Results for crystals that contain nitrogen: effective electron masses

My calculations with PBEsol in SIESTA gave the effective electron masses of the 19 crystals that contain nitrogen shown in the table. The crystal structures used here had already been relaxed with PBE. The mean atomic mass follows from the formula of each crystal and was not obtained from the calculations.

```
crystal            electron mass (mₑ)  mean atomic mass (u)
YGaN2 (P3m1)                     0.13                    47
Ge2SnN4 (I-42d)                  0.13                    46
YAlInN3 (Imm2)                   0.15                    45
Si2GeSn3N8 (Pm)                  0.23                    43
YAl3Ga2N6 (P3m1)                 0.23                    33
Ge3N4 (P6_3/m)                   0.23                    39
ScAlGa2N4 (Pm)                   0.25                    33
Sc7InN8 (C2/m)                   0.26                    34
ScAl2InN4 (P1)                   0.29                    34
GaInB2N4 (P3m1)                  0.33                    33
YSc3InN5 (R3m)                   0.34                    41
Si3Ge3N8 (P-6)                   0.37                    30
ZrHfSi2Ge2N8 (Pm)                0.39                    42
SiGeN2O (P2_1)                   0.50                    29
Zr3HfSi2N8 (Pm)                  0.51                    44
Sc5InN6 (R32)                    0.52                    35
SiGeN2O (Cm)                     0.55                    29
Si2GeN4 (Cc)                     0.56                    26
ScAl2BN4 (P3m1)                  0.78                    21
```

The mean effective electron mass is 0.21 mₑ among the 4 crystals that contain yttrium and 0.39 mₑ among those that do not. The mean atomic mass and the effective electron mass mostly move in opposite directions: when the mean atomic mass is higher, the effective electron mass is usually smaller. An example that breaks the pattern is Zr3HfSi2N8 compared with YAl3Ga2N6. Its mean atomic mass (44 u) is higher than that of YAl3Ga2N6 (33 u), and still its effective electron mass (0.51 mₑ) is larger than the 0.23 mₑ of YAl3Ga2N6. ZrHfSi2Ge2N8 and ScAlGa2N4 also do not follow the pattern. With 42 u, ZrHfSi2Ge2N8 has the higher mean atomic mass of the two (ScAlGa2N4 has 33 u), but its effective electron mass is larger: 0.39 mₑ for ZrHfSi2Ge2N8 and 0.25 mₑ for ScAlGa2N4.

Calculations of this kind say nothing about whether all of these crystals can be made, and a few of them have only been described on paper.